We calculated the surface energy, work function and mean nearest-neighbour distance of 9 films with (11-20) faces with PBEsol in the unnamed code, and the results are listed below.

```
crystal            crystal structure   film  surface energy (J/m²)  work function (eV)  mean nearest-neighbour distance (Å)
ZrTiC2(11-20)                   R-3m  4.8 Å                   3.65                 3.7                                2.154
VMoN2(11-20)                   P-6m2  8.4 Å                   2.89                 4.4                                2.020
HfTiNbN3(11-20)                 P3m1  4.6 Å                   2.85                 3.6                                2.092
ZnBe6Ni(11-20)                  R-3m  5.5 Å                   1.87                 5.0                                2.203
TaGe2(11-20)                  P6_222  4.1 Å                   1.61                 4.5                                2.641
Al6NiCuPt2(11-20)               P3m1  4.1 Å                   1.60                 4.7                                2.481
HfCu2P2(11-20)                 P-3m1  9.4 Å                   1.39                 4.4                                2.328
ThCd2(11-20)                  P6/mmm  5.0 Å                   1.06                 4.0                                3.176
PdTe(11-20)                NiAs type  6.2 Å                   0.62                 4.7                                2.663
```

The surface energy ranges from 0.62 J/m² for PdTe(11-20) up to 3.65 J/m² for ZrTiC2(11-20). The mean nearest-neighbour distance and the surface energy mostly pull in opposite directions here: a larger mean nearest-neighbour distance usually comes with a lower surface energy. TaGe2(11-20) goes against this: its mean nearest-neighbour distance is larger than that of HfCu2P2(11-20) (2.641 Å against 2.328 Å), yet its surface energy is higher (1.61 J/m² against 1.39 J/m²).